### The mean nearest-neighbour distance and Fermi velocity of crystals with the rock-salt structure

What follows is a table of 6 crystals with the rock-salt structure. The mean nearest-neighbour distance and Fermi velocity given for each were calculated in the unnamed code with rVV10.

```
crystal,mean nearest-neighbour distance (Å),mean Fermi velocity (×10⁵ m/s)
NbN,2.230,8.05
CdTe,3.081,5.30
SiC,2.038,5.20
ZrN,2.313,9.81
ThS,2.886,5.76
ThC,2.696,3.92
```

The mean nearest-neighbour distance spans a range from 2.038 Å for SiC up to 3.081 Å for CdTe. For the crystals at hand, the mean nearest-neighbour distance does not follow the Fermi velocity in any recognisable way. A similar Fermi velocity does not mean a similar mean nearest-neighbour distance, as CdTe and SiC show. Their Fermi velocity is 5.30 ×10⁵ m/s and 5.20 ×10⁵ m/s, their mean nearest-neighbour distance 3.081 Å and 2.038 Å.